Table of mean nearest-neighbour distance, Poisson's ratio and bulk modulus for crystals that contain copper

The table below lists the mean nearest-neighbour distance, Poisson's ratio and bulk modulus of 10 crystals that contain copper, all calculated with PET-OMat-S+D3(BJ) in UPET 0.3.1.

| crystal | mean nearest-neighbour distance (Å) | Poisson's ratio | bulk modulus (GPa) |
|---|---|---|---|
| InCuTeS (P1) | 2.410 | 0.345 | 57.6 |
| ZnInCuSe3 (Cm) | 2.438 | 0.337 | 60.4 |
| CdCu2SiTe4 (Ama2) | 2.581 | 0.338 | 53.9 |
| CdCu2SiTe4 (Aem2) | 2.576 | 0.334 | 53.9 |
| CuInS2 (P-4m2) | 2.342 | 0.352 | 73.2 |
| AlGaCuAgTe4 (I-4) | 2.598 | 0.347 | 51.6 |
| Cu4SiCS6 (C2) | 1.996 | 0.352 | 61.5 |
| Cu2HgSiTe4 (Aem2) | 2.575 | 0.344 | 54.2 |
| In4CuAgAs2Te4 (C222) | 2.624 | 0.339 | 48.7 |
| Al2CuAgTe4 (I-42m) | 2.599 | 0.357 | 53.3 |

Al2CuAgTe4 has the highest Poisson's ratio in the table, at 0.357, and CdCu2SiTe4 (Aem2) has the lowest Poisson's ratio, at 0.334. We find no clear relation between the bulk modulus and the Poisson's ratio in this table. Splitting the table, we find a mean Poisson's ratio of 0.350 for the 3 crystals that contain sulfur and of 0.342 for all others.